## Crystals that contain yttrium: density, product of resistivity and mean free path, Drude plasma energy and volume per atom

Below are density, product of resistivity and mean free path, Drude plasma energy and volume per atom of 17 crystals that contain yttrium, calculated with r2SCAN using the unnamed code.

| crystal | density (g/cm³) | resistivity × mean free path (×10⁻¹⁶ Ω m²) | Drude plasma energy (eV) | volume per atom (Å³) |
|---|---|---|---|---|
| YSc3N (Pm-3m) | 3.9 | 7.6 | 4.2 | 20.05 |
| Y3CuN (Pm-3m) | 5.4 | 12.9 | 2.9 | 21.23 |
| Y3Sb2S (P-3m1) | 5.6 | 29.0 | 3.4 | 26.85 |
| YS (rock salt) | 4.8 | 10.0 | 6.9 | 21.10 |
| Y3Mg2Sn (P-3m1) | 4.5 | 30.6 | 2.5 | 26.76 |
| Y3Mg2In (P-3m1) | 4.4 | 22.1 | 2.8 | 27.04 |
| YNi2P2 (I4/mmm) | 6.4 | 15.3 | 4.2 | 13.92 |
| YSi2 (R-3m) | 3.8 | 16.0 | 4.4 | 20.95 |
| YSi (Cmcm) | 4.5 | 17.7 | 3.8 | 21.73 |
| Y3AlO (Pm-3m) | 4.9 | 14.9 | 4.0 | 21.02 |
| YOs2Si2 (I4/mmm) | 10.5 | 12.1 | 4.8 | 16.68 |
| Y3Zn2Au (P4/mmm) | 7.2 | 15.4 | 3.8 | 22.74 |
| YNi2Si2 (I4/mmm) | 5.9 | 10.4 | 5.1 | 14.80 |
| YGa2 (P6/mmm) | 6.1 | 15.6 | 4.8 | 20.83 |
| YNi2B2C (I4/mmm) | 6.2 | 9.6 | 4.8 | 10.74 |
| Li2YB2C (I4/mmm) | 2.9 | 16.9 | 4.0 | 12.90 |
| YAs (rock salt) | 5.5 | 98.6 | 1.8 | 24.70 |

As a rule, the entries with a larger product of resistivity and mean free path are those with a lower Drude plasma energy. YSi2 and Y3CuN go against this: YSi2 has the larger product of resistivity and mean free path of the two (16.0 ×10⁻¹⁶ Ω m² against 12.9 ×10⁻¹⁶ Ω m²), yet its Drude plasma energy is higher, 4.4 eV against 2.9 eV. The largest product of resistivity and mean free path in the table belongs to YAs, at 98.6 ×10⁻¹⁶ Ω m², and the smallest to YSc3N, at 7.6 ×10⁻¹⁶ Ω m².